For 9 crystals that contain osmium, the maximum atomic spin moments were calculated with PBEsol using CP2K, and the results are given below. The mean atomic mass is not a calculated result but follows from the formula. The calculations do not settle which of these crystals can actually be made. Some of them exist only on paper.

| crystal | structure | mean atomic mass (u) | max. spin moment of an atom (μB) |
|---|---|---|---|
| AlGaOs4O8 | F-43m | 70.40 | 0.550 |
| K2OsBr6 | Fm-3m | 83.09 | 1.417 |
| Sr2MgOsO6 | Fm-3m | 48.58 | 1.194 |
| Rb2OsBr6 | Fm-3m | 93.40 | 1.432 |
| MnOsSn | P6_3/mmc | 121.29 | 3.612 |
| Cs2OsBr6 | Fm-3m | 103.94 | 1.432 |
| Ca2MgOsO6 | Fm-3m | 39.07 | 1.111 |
| Na2OsBr6 | Fm-3m | 79.51 | 1.407 |
| Tl2OsBr6 | Fm-3m | 119.82 | 1.358 |

Across the table, the maximum atomic spin moment tends to be larger in crystals whose mean atomic mass is higher. Compare Tl2OsBr6 and K2OsBr6: the mean atomic mass is 119.82 u for Tl2OsBr6 and 83.09 u for K2OsBr6, while the maximum atomic spin moment is 1.358 μB and 1.417 μB. So the crystal with the higher mean atomic mass here has the smaller maximum atomic spin moment. The maximum atomic spin moment is largest for MnOsSn (3.612 μB) and smallest for AlGaOs4O8 (0.550 μB).